Defect formation energy and gap between filled and empty levels for a set of point defects in crystals that contain oxygen

Here we collect calculated defect formation energy and gap between filled and empty levels for 9 point defects in crystals that contain oxygen. The calculations used PBEsol and were run in VASP 6.6.1.

| crystal | crystal structure | defect | defect formation energy (eV) | gap between filled and empty levels (eV) |
|---|---|---|---|---|
| Mg2TiSiO6 | R3 | Mg-on-Ti antisite, cell of 40 atoms | 6.472 | 0.0 |
| Si3GeO8 | C2/m | Ge-on-Si antisite (site 2 of 2), cell of 36 atoms | 3.332 | 3.8 |
| LuScTa2O8 | C2 | Lu interstitial, cell of 25 atoms | 2.987 | 0.0 |
| ScGaO3 | P6_3/mmc | Sc-on-Ga antisite, cell of 30 atoms | −4.750 | 2.4 |
| NaFeO2 | P4_12_12 | Li interstitial, cell of 33 atoms | −0.613 | 0.0 |
| ZrTi2Pb3O9 | Pm | Zr-on-Pb antisite (4-fold site), cell of 30 atoms | −2.492 | 0.0 |
| ZnCO3 | R-3c | O interstitial, cell of 41 atoms | 2.890 | 3.4 |
| ScInCu2O4 | P-3m1 | In-on-Sc antisite, cell of 32 atoms | 5.297 | 0.8 |
| Hf2N2O | I4/mmm | N interstitial, cell of 26 atoms | 2.681 | 0.6 |

For this set of crystals, the defect formation energy does not follow the gap between filled and empty levels in any obvious way. For the defects, two points apply: they are neutral, and their energies are for atoms exchanged with the pure elements.